The table lists 9 crystals of the Cu3Au type with their volume per atom and net spin moment per atom, calculated with PBEsol in the unnamed plane-wave code. The mean atomic mass is not a result of the calculations. It follows from the formula.

| crystal | volume per atom (Å³) | mean atomic mass (u) | net moment per atom (μB) |
|---|---|---|---|
| GdIr3 | 16.2 | 183.48 | 1.685 |
| CrPt3 | 14.4 | 159.31 | 0.654 |
| CrPd3 | 14.1 | 92.81 | 0.648 |
| Mn3Pt | 11.6 | 89.97 | 0.466 |
| Fe3Pd | 12.4 | 68.49 | 2.091 |
| TmMg3 | 25.4 | 60.46 | 0.318 |
| TiCu3 | 12.8 | 59.63 | 0.215 |
| EuSi3 | 17.2 | 59.05 | 0.000 |
| Ti3Mn | 15.2 | 49.63 | 0.438 |

Comparing any two crystals, the one with the larger net spin moment per atom usually has the higher mean atomic mass too. Fe3Pd and CrPt3 go against this tendency: Fe3Pd has the larger net spin moment per atom (2.091 μB against 0.654 μB), yet its mean atomic mass, 68.49 u, is lower than that of CrPt3, 159.31 u. Ti3Mn and TiCu3 form a further exception: Ti3Mn has the larger net spin moment per atom (0.438 μB against 0.215 μB), yet its mean atomic mass of 49.63 u is lower than the 59.63 u of TiCu3. Fe3Pd has the largest net spin moment per atom in the table, 2.091 μB, and EuSi3 the smallest, 0.000 μB.